Computed values of band gap and surface energy for films with (11-20) faces

Listed below are 8 films with (11-20) faces with their band gap and surface energy. The values were calculated in VASP 6.6.1 at the PBEsol level.

```
crystal         crystal structure   film  band gap (eV)  surface energy (J/m²)
ScSe(11-20)             NiAs type  7.5 Å            0.0                  1.012
GaAlSb2(11-20)                R3m  6.5 Å            0.0                  0.618
PdPtTe2(11-20)                R3m  8.0 Å            0.0                  0.798
TaCo2Cu(11-20)               P3m1  5.3 Å            0.0                  1.818
CaAgAs(11-20)            P6_3/mmc  8.8 Å            0.2                  0.939
GaAgO2(11-20)                P3m1  4.7 Å            1.1                  0.297
Sr2PH(11-20)                 P3m1  8.8 Å            1.3                  0.606
CdTe(11-20)              wurtzite  4.6 Å            2.3                  0.221
```

Where the band gap was larger, the surface energy was usually lower. The tendency did not hold for CaAgAs(11-20) and GaAlSb2(11-20). CaAgAs(11-20) had a band gap of 0.2 eV and a surface energy of 0.939 J/m², while GaAlSb2(11-20) had 0.0 eV and 0.618 J/m², so the larger band gap came with the higher surface energy. The highest surface energy in the table, 1.818 J/m², was found for TaCo2Cu(11-20). The lowest, 0.221 J/m², was found for CdTe(11-20).